Mean nearest-neighbour distance and density of crystals that contain sulfur

Below are mean nearest-neighbour distance and density for 9 crystals that contain sulfur. These are calculated values, obtained with PET-OMat-S in UPET 0.3.1. Unlike the other columns, the mean atomic mass follows directly from the formula.

```
crystal    structure  mean atomic mass (u)  mean nearest-neighbour distance (Å)  density (g/cm³)
KBiS2           R-3m                 78.05                               2.9571              4.7
Hg4TeS3        P-43m                128.27                               2.6518              7.3
HfSiS         P4/nmm                 79.55                               2.6019              7.9
Zn4Te2SeS       Amm2                 78.47                               2.4925              5.1
ScCuS2         P-4m2                 43.16                               2.3686              3.4
PdS           P4_2/m                 69.24                               2.3465              6.5
Li2S        P6_3/mmc                 15.31                               2.2995              1.6
Mn3RuS8          R-3                 43.53                               2.2654              5.2
Ni2TeCS2        P2_1                 53.52                               2.0211              5.7
```

Where the mean atomic mass is higher, the mean nearest-neighbour distance is mostly larger too. Compare HfSiS with KBiS2. The mean atomic mass is 79.55 u for HfSiS and 78.05 u for KBiS2. The mean nearest-neighbour distance is 2.6019 Å for HfSiS and 2.9571 Å for KBiS2, so HfSiS has the smaller mean nearest-neighbour distance despite its higher mean atomic mass. Ni2TeCS2 and ScCuS2 also break the trend. The mean atomic mass is higher for Ni2TeCS2: 53.52 u against 43.16 u. The mean nearest-neighbour distance of Ni2TeCS2 is nevertheless smaller than that of ScCuS2, at 2.0211 Å against 2.3686 Å. The largest mean nearest-neighbour distance is found for KBiS2, with 2.9571 Å. The smallest is found for Ni2TeCS2, with 2.0211 Å.